# Minimum direct gaps computed for crystals that contain magnesium

GPAW 26.7.0 was used to calculate the minimum direct gaps of 9 crystals that contain magnesium with GLLB-SC, and the results were entered in the table. Before these calculations, all structures had been relaxed using PBE. Unlike the other columns, the mean atomic mass was derived from the formula rather than calculated.

```
crystal             mean atomic mass (u)  minimum direct gap (eV)
MgZnF4 (P-42_1m)                      28                    8.757
Sr2MgB2O6 (C2/m)                      29                    8.279
MgCdC2O6 (R-3)                        26                    6.880
Mg3CdS4 (P-43m)                       39                    4.736
MgSb2O6 (P4_2/mnm)                    40                    3.067
MgCdSe2 (P3m1)                        74                    2.577
MgCd2Se3 (P6_3mc)                     81                    2.104
MgSnAs2 (I-42d)                       73                    1.159
MgHg3SeS3 (Pm)                       100                    0.716
```

The crystals with the higher mean atomic mass generally had the smaller minimum direct gap. Not every crystal followed this tendency. MgZnF4, with a mean atomic mass of 28 u, had a higher mean atomic mass than MgCdC2O6 (26 u), yet its minimum direct gap of 8.757 eV was larger than the 6.880 eV of MgCdC2O6. For the 3 crystals that contain selenium, the mean minimum direct gap came to 1.799 eV. The remaining crystals averaged 5.480 eV. No crystal in the table exceeded MgZnF4 in minimum direct gap, which came to 8.757 eV, and none fell below MgHg3SeS3, at 0.716 eV.